## Computed values for point defects in crystals that contain zinc: change in volume per atom and distance to the site's neighbours

The table covers 15 point defects in crystals that contain zinc. Its columns give the change in volume per atom and distance to the site's neighbours, as calculated with PET-OMAD-S in UPET.

| crystal | crystal structure | defect | change in volume (%) | mean distance to neighbours (Å) |
|---|---|---|---|---|
| ZnSnTeSe | R3m | In-doped, cell of 28 atoms | -0.6 | 2.9447 |
| ZnTe | P6_422 | 16.7% Hg | 3.2 | 2.9396 |
| ZnSe | wurtzite | I-doped, cell of 36 atoms | 2.1 | 2.7636 |
| ZnAl4Pd | R-3m | In-doped, cell of 24 atoms | 3.1 | 2.7558 |
| ZnSb | Pbca | 12.5% Ga | 1.0 | 2.7519 |
| TiZnNiCu | P4mm | 12.5% Fe | -0.2 | 2.7083 |
| ZnCd2Te3 | Imm2 | Ga-doped, cell of 30 atoms | -0.7 | 2.6637 |
| Zn3SeS2 | R3m | 25% Cl | 5.0 | 2.6113 |
| ZnGeSeC | R3m | Br-doped, cell of 28 atoms | 0.8 | 2.5486 |
| ZnSnP2 | I-42d | 25% In | 4.0 | 2.5390 |
| ZnCdTe2 | P3m1 | P-doped, cell of 36 atoms | -1.7 | 2.4273 |
| Cu2ZnSnS4 | I-42m | 20% Hf | -0.3 | 2.4078 |
| Zn2Ni2SbAs | P4mm | P-doped, cell of 24 atoms | 0.5 | 2.3523 |
| Zn3CdO4 | P-4m2 | In-doped, cell of 32 atoms | 0.4 | 2.0970 |
| ZnSiH6 | Imma | F-doped, cell of 32 atoms | 1.3 | 1.7079 |

Among these crystals, the change in volume per atom is largest for Zn3SeS2 with 25% Cl and smallest for P-doped ZnCdTe2. The values are 5.0 % and -1.7 %. No clear link between the distance to the site's neighbours and the change in volume per atom appears in these data.